### Calculated volume per atom and formation energy of crystals that contain indium

Here are the calculated volume per atom and formation energy of 17 crystals that contain indium. Method: PBEsol, run in VASP.

| crystal | volume per atom (Å³) | formation energy (eV/atom) |
|---|---|---|
| ScInO3 (P-3m1) | 11.6 | -2.52 |
| InPOF5 (C2/m) | 14.1 | -2.36 |
| In2TeO2 (I4/mmm) | 17.4 | -0.95 |
| In2CuCl3 (P-3m1) | 22.6 | -0.58 |
| Ti4Al3In (Cmmm) | 16.4 | -0.35 |
| Al3Ga2InAs5P (Cm) | 23.2 | -0.35 |
| InCuAsCl (R3m) | 24.7 | -0.21 |
| TiInCu2 (Heusler) | 14.6 | -0.15 |
| Ga2In4Sb3P3 (C2) | 27.6 | -0.14 |
| Mg3Zn3In4N8 (C2) | 13.6 | -0.09 |
| In4Sb2AsP (P222) | 30.6 | -0.09 |
| Mg4AlIn3 (R-3m) | 22.1 | -0.05 |
| InCu4Au (F-43m) | 13.8 | -0.03 |
| InCu5Sn2 (Pmm2) | 15.9 | 0.06 |
| In2CuAg (P-6m2) | 18.7 | 0.09 |
| In2B2As3P (Pmm2) | 19.4 | 0.17 |
| In3Co4Au (P-6m2) | 16.3 | 0.40 |

Across the table, the formation energy ranges from -2.52 eV/atom for ScInO3 to 0.40 eV/atom for In3Co4Au. Knowing the volume per atom of a crystal here does not tell much about its formation energy. For the 3 crystals that contain oxygen, the formation energy averages -1.94 eV/atom. The remaining crystals average -0.09 eV/atom. Some of these crystals exist only on paper. The calculations do not show whether they can all be made.